Calculated outward shift of the neighbours and density of states near the Fermi level for point defects in crystals that contain sodium

The table lists 9 point defects in crystals that contain sodium with their outward shift of the neighbours and density of states near the Fermi level. We calculated these values with PBE, using VASP.

| crystal | crystal structure | defect | mean outward shift of neighbours (Å) | DOS within 0.4 eV of the Fermi level (states/eV per atom) |
|---|---|---|---|---|
| NaLiHg | P-6m2 | Li-on-Hg antisite, cell of 36 atoms | 0.037 | 0.45 |
| NaPt3B | P6/mmm | Na vacancy (20-fold site), cell of 29 atoms | -0.030 | 0.31 |
| NaLiAg6 | C2/m | Na vacancy, cell of 31 atoms | -0.075 | 0.27 |
| NaAlSi | Cmme | Na vacancy, −1% biaxial strain in the (110) plane, cell of 23 atoms | -0.052 | 0.19 |
| NaIn2 | P6/mmm | Na vacancy, cell of 35 atoms | -0.077 | 0.42 |
| NaCrN2 | I-42d | Na-on-Cr antisite, cell of 32 atoms | 0.456 | 0.25 |
| NaCuAs | P6_3/mmc | Na vacancy, cell of 23 atoms | -0.010 | 0.63 |
| Na4PtRuSb4 | C2/m | Sb vacancy, cell of 29 atoms | 0.143 | 0.51 |
| NaTiO2 | R-3m | Na-on-Ti antisite, cell of 28 atoms | 0.165 | 0.34 |

No systematic dependence of the outward shift of the neighbours on the density of states near the Fermi level appears in these data.